# Results for sheets that contain sulfur: ionisation energy, mean nearest-neighbour distance, electron affinity and band gap

We calculated the ionisation energy, mean nearest-neighbour distance, electron affinity and band gap of 16 sheets that contain sulfur with LDA, using CP2K, and collected the results in this table.

\begin{tabular}{lrrrrr}
\hline
crystal & form & ionisation energy (eV) & mean nearest-neighbour distance (Å) & electron affinity (eV) & band gap (eV) \\
\hline
GeSn2S6 & single layer & 6.74 & 2.44 & 5.5 & 1.193 \\
Sn3Se2S4 & single layer & 6.59 & 2.58 & 5.4 & 1.208 \\
TiSn4S10 & 2 layers & 6.56 & 2.50 & 6.1 & 0.493 \\
ZrS2 & turned 180°, S over S & 6.53 & 2.53 & 5.8 & 0.777 \\
GaSBr & single layer & 6.48 & 2.43 & 5.1 & 1.348 \\
Sn3Te2S4 & single layer & 6.06 & 2.62 & 5.3 & 0.719 \\
CrGaS2Br2 & single layer & 5.86 & 2.41 & 5.6 & 0.272 \\
Zr3Se4S2 & single layer & 5.83 & 2.58 & 5.4 & 0.422 \\
CrSBr & single layer & 5.83 & 2.38 & 5.5 & 0.359 \\
GaS & 4 layers & 5.69 & 2.31 & 4.1 & 1.625 \\
Bi2Se2S & 3 layers & 5.61 & 2.85 & 5.3 & 0.331 \\
LaBiS2O & 2 layers & 5.39 & 2.50 & 4.8 & 0.590 \\
Bi2Sb2Te5S & single layer & 5.23 & 2.96 & 4.6 & 0.633 \\
As2Te2S & 3 layers & 4.92 & 2.73 & 4.2 & 0.743 \\
GePbS2 & single layer & 4.56 & 2.47 & 3.3 & 1.299 \\
Ge6Te5S & single layer & 4.32 & 2.60 & 3.6 & 0.745 \\
\hline
\end{tabular}

The electron affinity ranges from 3.3 eV for GePbS2 up to 6.1 eV for TiSn4S10. In most cases, the crystals with a higher ionisation energy also show a larger electron affinity. Not every pair fits. The ionisation energy of Sn3Se2S4 is higher than that of CrGaS2Br2 (6.59 eV against 5.86 eV), and still the electron affinity of Sn3Se2S4 is smaller (5.4 eV against 5.6 eV). On average, the electron affinity is 4.1 eV for the 3 crystals that contain germanium and 5.2 eV for the rest. The ionisation energy hardly tells GaS and Bi2Se2S apart (5.69 eV against 5.61 eV). The electron affinity does, with 4.1 eV against 5.3 eV.